## Computed values for crystals of space group R3m: mean nearest-neighbour distance and elastic constant C33

The mean nearest-neighbour distance and elastic constant C33 of 9 crystals of space group R3m are shown below. They were computed with LAMMPS at the EAM level.

```json
[
  {"crystal": "TiAl2Cu", "mean nearest-neighbour distance (Å)": 2.74, "C33 (GPa)": 134.58},
  {"crystal": "Ni2Cu4Pt", "mean nearest-neighbour distance (Å)": 2.53, "C33 (GPa)": 254.52},
  {"crystal": "CoNi3Ag4", "mean nearest-neighbour distance (Å)": 2.66, "C33 (GPa)": 215.35},
  {"crystal": "Ti3Cu7Mo3", "mean nearest-neighbour distance (Å)": 2.56, "C33 (GPa)": 225.86},
  {"crystal": "Al2CoAg", "mean nearest-neighbour distance (Å)": 2.70, "C33 (GPa)": 168.21},
  {"crystal": "CoCu2Pt2", "mean nearest-neighbour distance (Å)": 2.57, "C33 (GPa)": 263.89},
  {"crystal": "W3Mo4", "mean nearest-neighbour distance (Å)": 2.73, "C33 (GPa)": 471.63},
  {"crystal": "Co2Cu4Pt", "mean nearest-neighbour distance (Å)": 2.54, "C33 (GPa)": 256.35},
  {"crystal": "Al3CoNi", "mean nearest-neighbour distance (Å)": 2.49, "C33 (GPa)": 180.80}
]
```

The mean nearest-neighbour distance does not follow the elastic constant C33 in any clear way here. The mean nearest-neighbour distance ranges from 2.49 Å for Al3CoNi to 2.74 Å for TiAl2Cu.